The lattice parameter a and bulk modulus shown for the following 14 crystals of space group P-43m that contain tellurium were obtained by calculation, with LDA as the method and VASP 6.6.1 as the code. The mean atomic mass in the table follows from the chemical formula alone.

```
crystal    a (Å)  bulk modulus (GPa)  mean atomic mass (u)
Na2Ca3Te4  7.036               21.56                 75.18
Na5Li3Te4  6.879               25.00                 53.85
Na2Mg3Te4  6.618               29.67                 69.92
Na2Cd3Te4  6.616               33.25                 99.29
CdHg3Te4   6.448               46.83                153.07
Cd3HgTe4   6.430               46.46                131.03
Hg4Te3Se   6.364               49.34                158.02
Na2Zn3Te4  6.346               37.74                 83.61
Cd4Te3Se   6.324               48.75                113.93
ZnCd3Te4   6.317               48.49                114.13
Mg4Te3Se   6.255               41.48                 69.87
Cd4TeSe3   6.125               54.41                101.77
Zn3CdTe4   6.110               53.18                102.37
Zn4Te3Se   5.901               58.24                 90.41
```

In most cases, a crystal whose bulk modulus is higher has a smaller lattice parameter a. The trend does not hold for Hg4Te3Se and Mg4Te3Se. Although Hg4Te3Se has a higher bulk modulus (49.34 GPa versus 41.48 GPa), its lattice parameter a is larger, at 6.364 Å compared with 6.255 Å. Along Zn4Te3Se 58.24 GPa, Cd4Te3Se 48.75 GPa, Hg4Te3Se 49.34 GPa, the bulk modulus follows no single direction as the element moves down its group.